Listed in the table are the Fermi velocity and density of states near the Fermi level of 16 crystals that contain aluminium, computed with PW91 using the FLEUR code. The structures themselves come from an earlier relaxation with PBEsol, not from the method used for the properties. The mean atomic mass was not obtained from the calculations but simply worked out from each formula.

| crystal | mean atomic mass (u) | mean Fermi velocity (×10⁵ m/s) | DOS within 0.2 eV of the Fermi level (states/eV per atom) |
|---|---|---|---|
| ZnAl2 (CdI2 type) | 39.78 | 13.20 | 0.337 |
| Al2CuAg (Pmmm) | 56.34 | 10.50 | 0.284 |
| AlCu (P3m1) | 45.26 | 7.96 | 0.290 |
| MnAlAgPt (F-43m) | 96.22 | 6.34 | 0.455 |
| Al2RhRu (P4/mmm) | 64.49 | 5.94 | 0.387 |
| ZnAlW2 (P4/mmm) | 115.01 | 5.44 | 0.651 |
| AlRh (P3m1) | 64.95 | 4.76 | 0.690 |
| AlGaAsN (Pmm2) | 46.41 | 4.56 | 0.155 |
| AlCuRh2 (Pmm2) | 74.09 | 4.56 | 0.549 |
| Mn2ZnAl (P4/mmm) | 50.56 | 3.78 | 0.687 |
| AlRu (P3m1) | 64.03 | 3.65 | 0.592 |
| Sc2ZnAl (P4/mmm) | 45.57 | 3.18 | 0.636 |
| TiAlCoCu (P4mm) | 49.33 | 3.01 | 0.696 |
| AlCuRu2 (Pmm2) | 73.17 | 2.85 | 0.929 |
| AlFe2Co (P4/mmm) | 49.40 | 2.48 | 0.921 |
| AlCo2Ir (Immm) | 84.27 | 2.39 | 1.010 |

AlCo2Ir stands out with the highest density of states near the Fermi level in the table (1.010 states/eV per atom), while the lowest density of states near the Fermi level belongs to AlGaAsN (0.155 states/eV per atom). As a rule, though not without exceptions, the crystals whose Fermi velocity is higher have a lower density of states near the Fermi level. Look at MnAlAgPt and AlGaAsN to see that the rule is not strict: MnAlAgPt has a higher Fermi velocity (6.34 ×10⁵ m/s against 4.56 ×10⁵ m/s), but a higher density of states near the Fermi level (0.455 states/eV per atom against 0.155 states/eV per atom). Averaged over the 3 crystals that contain cobalt, the density of states near the Fermi level is 0.876 states/eV per atom. For the remaining crystals the average is 0.511 states/eV per atom. Whether all of these crystals can be made is not something these calculations can answer. Some of them exist only on paper.